Computed Poisson's ratio, shear modulus, elastic constant C44 and volume per atom, crystals that contain oxygen

For 13 crystals that contain oxygen, the table gives the Poisson's ratio, shear modulus, elastic constant C44 and volume per atom as calculated with SevenNet-l3i5 in SevenNet 0.13.0.

| crystal | Poisson's ratio | shear modulus (GPa) | C44 (GPa) | volume per atom (Å³) |
|---|---|---|---|---|
| Na2PbO2 (I4/mmm) | 0.25 | 18 | 11 | 16.321 |
| LuScAl2O6 (P3m1) | 0.26 | 48 | 30 | 11.918 |
| TaAlPb2O6 (P4/mmm) | 0.27 | 95 | 96 | 12.589 |
| TiO2 (rutile) | 0.30 | 100 | 101 | 10.702 |
| LuGaO3 (P6_3cm) | 0.30 | 79 | 104 | 12.045 |
| HfTiCO (R3m) | 0.31 | 80 | 69 | 11.534 |
| Sr2TaRuO6 (P4/mmm) | 0.32 | 70 | 54 | 13.096 |
| Al2TlCuO4 (P-6m2) | 0.32 | 58 | 20 | 11.806 |
| In2CO (R-3m) | 0.35 | 34 | 32 | 14.013 |
| CdFe5O8 (F-43m) | 0.37 | 41 | 63 | 11.935 |
| ZnRePb2O6 (Fm-3m) | 0.37 | 36 | 47 | 13.139 |
| TiSiO4 (F-43m) | 0.39 | 24 | 32 | 20.991 |
| LaAuO3 (cubic perovskite) | 0.41 | 42 | 18 | 14.351 |

Most crystals that have a larger volume per atom show a lower shear modulus. One departure is seen for TaAlPb2O6, whose volume per atom of 12.589 Å³ is larger than the 11.806 Å³ of Al2TlCuO4, while its shear modulus of 95 GPa is higher than the 58 GPa of Al2TlCuO4.